### Mean nearest-neighbour distance and density of crystals with the cubic perovskite structure

The values in this table are mean nearest-neighbour distance and density for 12 crystals with the cubic perovskite structure, calculated in SevenNet at the SevenNet-l3i5 level. The mean atomic mass in the table is not a calculated result. It follows directly from the formula.

| crystal | mean nearest-neighbour distance (Å) | density (g/cm³) | mean atomic mass (u) |
|---|---|---|---|
| NaNbO3 | 2.171 | 4.22 | 33 |
| SrRuO3 | 2.157 | 6.21 | 47 |
| KCaCl3 | 2.927 | 1.95 | 37 |
| KCdF3 | 2.420 | 3.88 | 42 |
| GaInO3 | 2.087 | 6.75 | 47 |
| AgNbO3 | 2.177 | 6.35 | 50 |
| CdCoO3 | 2.038 | 6.83 | 44 |
| NaSbO3 | 2.144 | 5.15 | 39 |
| ZrSnO3 | 2.272 | 5.79 | 52 |
| RbPbBr3 | 3.240 | 4.12 | 106 |
| CsSnF3 | 2.592 | 4.67 | 62 |
| NaTaS3 | 2.614 | 4.43 | 60 |

Looking at the mean nearest-neighbour distance, the range runs from 2.038 Å for CdCoO3 up to 3.240 Å for RbPbBr3. On the whole, the mean nearest-neighbour distance goes down as the density goes up: where the density is higher, the mean nearest-neighbour distance is usually smaller. The trend does not hold everywhere. AgNbO3 has a higher density than NaSbO3 (6.35 g/cm³ vs. 5.15 g/cm³), and still its mean nearest-neighbour distance (2.177 Å) is larger than that of NaSbO3 (2.144 Å).